**Formation energy, maximum zone-centre phonon frequency without LO shift and lattice parameter a for a set of crystals of space group I-42m**

I calculated formation energy, maximum zone-centre phonon frequency without LO shift and lattice parameter a for 10 crystals of space group I-42m with MACE-MPA-0+D3(BJ), using MACE. The results are collected in the table below.

| crystal | formation energy (eV/atom) | max. phonon at Γ, no LO shift (cm⁻¹) | a (Å) |
|---|---|---|---|
| LuScAl2O6 | -3.4386 | 855.82 | 5.13 |
| LuYAl2O6 | -3.5338 | 812.69 | 5.17 |
| YAl2BiO6 | -2.9201 | 760.06 | 5.27 |
| BaZrAl2O6 | -3.1095 | 685.59 | 5.34 |
| BaTiAl2O6 | -2.9027 | 745.59 | 5.41 |
| KYHf2O6 | -3.4694 | 765.70 | 5.63 |
| BaCaSn2O6 | -2.4503 | 719.19 | 5.71 |
| LiMg2AlSe4 | -1.1802 | 360.55 | 5.86 |
| BaSrZr2O6 | -3.4684 | 762.59 | 5.88 |
| Ag2HgSiTe4 | -0.0358 | 318.22 | 6.36 |

The highest formation energy in the table belongs to Ag2HgSiTe4 (-0.0358 eV/atom), the lowest to LuYAl2O6 (-3.5338 eV/atom). The formation energy and the maximum zone-centre phonon frequency without LO shift tend to move in opposite directions: a higher formation energy usually comes with a lower maximum zone-centre phonon frequency without LO shift.

LuScAl2O6 and KYHf2O6 are an exception. LuScAl2O6 has the higher formation energy (-3.4386 eV/atom against -3.4694 eV/atom). Yet its maximum zone-centre phonon frequency without LO shift is higher, at 855.82 cm⁻¹ against 765.70 cm⁻¹. I also find the tendency broken by BaTiAl2O6 and BaZrAl2O6. The formation energy of BaTiAl2O6 is higher, -2.9027 eV/atom compared with -3.1095 eV/atom, but its maximum zone-centre phonon frequency without LO shift of 745.59 cm⁻¹ is higher than the 685.59 cm⁻¹ of BaZrAl2O6.